**Crystals of space group C2/m, bulk modulus, formation energy and Young's modulus**

Listed below are the bulk modulus, formation energy and Young's modulus of 14 crystals of space group C2/m, as calculated with MACE-MPA-0 in MACE.

| crystal | bulk modulus (GPa) | formation energy (eV/atom) | Young's modulus (GPa) |
|---|---|---|---|
| NaAg4Br5 | 34.4 | −0.7019 | 24 |
| Sb4PClO4 | 29.4 | −0.9907 | 35 |
| BaAu2PbO4 | 46.2 | −1.1749 | 37 |
| Co3Bi2Te2 | 31.8 | −0.0282 | 38 |
| Cu2SeO5 | 60.9 | −0.7123 | 43 |
| ZrGeO4 | 127.8 | −2.5933 | 71 |
| In2Ag3BiO6 | 92.1 | −1.0877 | 73 |
| Al3Ni2Cu2 | 133.6 | −0.3531 | 132 |
| In2SiGeO7 | 127.4 | −2.0974 | 134 |
| LuScO3 | 141.3 | −3.6948 | 144 |
| Ta4VCr2N7 | 230.0 | −0.8520 | 167 |
| Mg5HgO6 | 139.7 | −2.3243 | 177 |
| Hf3CrN4 | 215.7 | −1.4356 | 255 |
| Ti2NbVN4 | 238.8 | −1.3787 | 329 |

The bulk modulus is highest for Ti2NbVN4 (238.8 GPa) and lowest for Sb4PClO4 (29.4 GPa). Crystals with a higher Young's modulus mostly have a higher bulk modulus as well. Sb4PClO4 and NaAg4Br5 go against this tendency. With a Young's modulus of 35 GPa, Sb4PClO4 is above NaAg4Br5 (24 GPa), while the bulk modulus of Sb4PClO4, 29.4 GPa, is lower than that of NaAg4Br5, 34.4 GPa. The mean bulk modulus is 228.2 GPa for the 3 crystals that contain nitrogen and 87.7 GPa for all others.